Worked example: mean nearest-neighbour distance, Young's modulus and longitudinal speed of sound for crystals that contain zinc

This exercise uses calculated data for 11 crystals that contain zinc. The table gives mean nearest-neighbour distance, Young's modulus and longitudinal speed of sound, obtained with r2SCAN in the unnamed code.

\begin{tabular}{lrrrr}
\hline
crystal & structure & mean nearest-neighbour distance (Å) & Young's modulus (GPa) & longitudinal speed of sound (km/s) \\
\hline
ZnAl2O4 & spinel & 1.917 & 280.92 & 8.8 \\
ScZnAlO4 & R3m & 1.926 & 199.07 & 8.1 \\
ZnSiP2 & P-4m2 & 2.294 & 146.30 & 7.1 \\
Zn3SiGe2P6 & C2 & 2.311 & 139.11 & 6.4 \\
Li2Zn2AsP & P-4m2 & 2.499 & 122.84 & 5.6 \\
ZnAlGaSiAs4 & I-4 & 2.399 & 117.27 & 5.5 \\
Mg2ZnCdO4 & Pm & 1.988 & 102.74 & 6.1 \\
HfZn3 & Fm-3m & 2.732 & 90.24 & 4.0 \\
Zn2Ge & antifluorite & 2.582 & 59.22 & 4.0 \\
ZnCdTe2 & Cm & 2.696 & 49.10 & 3.5 \\
Mg3Zn2Hg3Se8 & Cmm2 & 2.527 & 48.76 & 3.7 \\
\hline
\end{tabular}

There is a general trend between the longitudinal speed of sound and the mean nearest-neighbour distance. It is not strict, but a higher longitudinal speed of sound mostly means a smaller mean nearest-neighbour distance. An example against the trend is HfZn3 compared with Mg3Zn2Hg3Se8. With 4.0 km/s against 3.7 km/s, HfZn3 has the higher longitudinal speed of sound. Its mean nearest-neighbour distance, however, is larger: 2.732 Å against 2.527 Å. Of all the crystals, HfZn3 has the largest mean nearest-neighbour distance, with 2.732 Å. At the other end stands ZnAl2O4, with 1.917 Å.